# Calculated work function and density of states near the Fermi level of films that contain nickel

Here are 12 films that contain nickel with their work function and density of states near the Fermi level, all calculated with revPBE in SIESTA. For the structures, I rely on relaxations done with PBE before the present calculations.

```
crystal         crystal structure                    film  work function (eV)  DOS within 0.2 eV of the Fermi level (states/eV per atom)
ZrNi(001)                    Cmcm                  12.2 Å                 3.1                                                        0.8
Fe4Ni(001)                 I4/mmm                  14.2 Å                 3.2                                                        1.0
Ni2SiGe(010)               Pmc2_1                  11.5 Å                 3.9                                                        0.5
HfNi4As2(001)            P4_2/mnm                   5.6 Å                 4.2                                                        0.9
CoNiIrSi6(100)               I4mm                   3.9 Å                 4.3                                                        0.4
NiIrGe2(100)               Pmn2_1                   7.3 Å                 4.3                                                        0.6
NiSi2(110)               fluorite                   7.7 Å                 4.4                                                        0.3
CoNiSi2(001)                 P2_1                  13.4 Å                 4.5                                                        0.5
Al2NiRh(110)               P4/mmm                   6.3 Å                 4.5                                                        0.5
NiPtSiGe(110)                P4mm                   4.8 Å                 4.6                                                        0.3
NiSi(100)                    Pnma                   7.8 Å                 4.6                                                        0.6
Ni3Pt(10-10)                    –  9 Å, Pt at the surface                 5.3                                                        1.7
```

The work function ranges from 3.1 eV for ZrNi(001) up to 5.3 eV for Ni3Pt(10-10). The work function tells you little about the density of states near the Fermi level here. The two show no clear link in this table.